### Computed values of substitution energy, distance to the site's neighbours and change in volume per atom for antimony-doped crystals that contain germanium

The table lists the substitution energy, distance to the site's neighbours and change in volume per atom of 6 antimony-doped crystals that contain germanium, all calculated with MACE-MPA-0 in MACE.

| crystal | crystal structure | defect | substitution energy (eV) | mean distance to neighbours (Å) | change in volume (%) |
|---|---|---|---|---|---|
| HfGe2SnO8 | I-4 | Sb-doped, cell of 48 atoms | 0.4 | 1.981 | 2.5 |
| Si3GeSn2N8 | Pm | Sb-doped, cell of 28 atoms | 4.0 | 2.003 | 4.3 |
| Si3GeO8 | R-3 | Sb-doped, cell of 24 atoms | 4.4 | 2.036 | 7.6 |
| GeSn3O8 | Immm | Sb-doped, cell of 24 atoms | 1.0 | 2.038 | 1.1 |
| SiGe | R-3m | Sb-doped, cell of 28 atoms | 0.6 | 2.606 | 1.4 |
| SiGe4Sn3 | P-43m | Sb-doped, cell of 32 atoms | 0.2 | 2.671 | 0.3 |

The distance to the site's neighbours ranged from 1.981 Å for Sb-doped HfGe2SnO8 to 2.671 Å for Sb-doped SiGe4Sn3. Crystals with a larger change in volume per atom mostly had a smaller distance to the site's neighbours. The tendency did not hold for Sb-doped Si3GeO8 and Sb-doped HfGe2SnO8. Sb-doped Si3GeO8 had a change in volume per atom of 7.6 % and a distance to the site's neighbours of 2.036 Å, while Sb-doped HfGe2SnO8 had 2.5 % and 1.981 Å, so the larger change in volume per atom came with the larger distance to the site's neighbours. Averaged over the 3 crystals that contain oxygen, the distance to the site's neighbours was 2.018 Å. For the rest it was 2.427 Å. The defects were neutral, and their energies were for atoms exchanged with the pure elements.